Below are calculated values for 7 crystals of space group P3m1 that contain platinum. The table gives the net spin moment per atom and volume per atom, computed with PBEsol in VASP 6.6.1. Unlike the other columns, the mean atomic mass was not calculated. It is taken from the formula.

```
crystal	mean atomic mass (u)	net moment per atom (μB)	volume per atom (Å³)
Fe3Ni2Pt	80.0	1.6	11.780
FeNi4Pt	80.9	0.9	11.578
Co2NiPt	92.9	1.1	11.878
Mn3Cu2PtSb3	94.7	1.4	18.428
Co5Ni2Pt3	99.7	1.1	12.146
Co2Pt2SiGe	101.5	0.2	13.374
NiPdPt	120.1	0.5	13.539
```

The net spin moment per atom and the mean atomic mass tend to move in opposite directions. A larger net spin moment per atom usually comes with a lower mean atomic mass. Mn3Cu2PtSb3 and FeNi4Pt break the tendency. With 1.4 μB, Mn3Cu2PtSb3 has a larger net spin moment per atom than FeNi4Pt, which has 0.9 μB. Yet the mean atomic mass of Mn3Cu2PtSb3, 94.7 u, is higher than that of FeNi4Pt, 80.9 u. The largest net spin moment per atom belongs to Fe3Ni2Pt, at 1.6 μB. The smallest belongs to Co2Pt2SiGe, at 0.2 μB.